# Crystals that contain arsenic: calculated density and volume per atom

I ran PET-OMat-S calculations in UPET for 13 crystals that contain arsenic, and the table below gives the density and volume per atom that came out of them. Unlike the other columns, the mean atomic mass was not calculated but simply taken from the formula.

```
crystal        structure  mean atomic mass (u)  density (g/cm³)  volume per atom (Å³)
Mo4As3P               C2                 79.94              8.3                 15.92
Pt6SbAs             I4mm                170.90             16.9                 16.78
Co2Pd2BiSbAs2       Pmm2                101.41              9.4                 17.98
Al2Ga2AsP3           R3m                 45.16              3.5                 21.54
Al4GaBAs6             Cm                 53.17              4.0                 21.88
Ga3AlAs4             R3m                 66.98              4.7                 23.74
Al3GaSbAs2P           Cm                 56.66              3.9                 24.43
GaIn3AsP3             Cm                 72.75              4.7                 25.75
In4As3N             Amm2                 87.26              5.6                 25.82
AlIn7As6P2            Pm                 83.89              5.0                 27.98
Al2Ga2Sb3As           Pm                 79.20              4.6                 28.42
In5As4P               Cm                 90.48              5.2                 28.99
Al2In2Sb3As         Fmm2                 90.48              4.8                 31.36
```

The volume per atom ranges from 15.92 Å³ for Mo4As3P up to 31.36 Å³ for Al2In2Sb3As. As far as this table goes, the density shows no clear dependence on the volume per atom. Density is the mean atomic mass divided by the volume per atom. With the mass in u and the volume in Å³, multiplying by 1.6605 gives the density in g/cm³. If you separate out the 5 crystals that contain indium, their mean volume per atom is 27.98 Å³, against 21.34 Å³ for the remaining ones. Keep in mind that these calculations say nothing about whether every one of these crystals can be made, and some are known only on paper.